# Calculated density and lattice parameter a of crystals of space group Fm-3m that contain oxygen

The density and lattice parameter a shown here for 12 crystals of space group Fm-3m that contain oxygen come from SevenNet-0+D3(BJ) calculations run in SevenNet. The mean atomic mass isn't a calculated result. It follows directly from the formula.

| crystal | mean atomic mass (u) | density (g/cm³) | a (Å) |
|---|---|---|---|
| Ba2TaBiO6 | 76.06 | 7.83 | 8.642 |
| Ba2YNbO6 | 55.25 | 5.94 | 8.516 |
| BaSrZr2O6 | 50.34 | 5.62 | 8.409 |
| Ba2ScNbO6 | 50.85 | 5.95 | 8.280 |
| Ba2ZrTiO6 | 50.97 | 6.07 | 8.230 |
| Sr2TaInO6 | 56.70 | 6.80 | 8.213 |
| NaLaSn2O6 | 49.53 | 6.20 | 8.098 |
| NbAlPb2O6 | 63.03 | 8.52 | 7.891 |
| Sr2TaAlO6 | 47.92 | 6.68 | 7.811 |
| SrCaTi2O6 | 31.94 | 4.50 | 7.781 |
| NaLaTi2O6 | 35.36 | 5.04 | 7.753 |
| NaTi2BiO6 | 42.37 | 6.10 | 7.729 |

- The density ranges from 4.50 g/cm³ for SrCaTi2O6 up to 8.52 g/cm³ for NbAlPb2O6.
- In most cases, the crystals with a higher mean atomic mass also show a higher density.
- Ba2YNbO6 doesn't follow this tendency: its mean atomic mass is higher than that of Sr2TaAlO6 (55.25 u against 47.92 u), yet its density is lower (5.94 g/cm³ against 6.68 g/cm³).
- The volume per atom explains why Ba2YNbO6 is less dense than Sr2TaAlO6 despite its heavier atoms: 15.4 Å³ for Ba2YNbO6 against 11.9 Å³ for Sr2TaAlO6. With density equal to mean atomic mass over volume per atom, the extra room wins out over the higher mass.
- The mean density is 5.43 g/cm³ across the 4 crystals that contain titanium, compared with 6.69 g/cm³ across the others.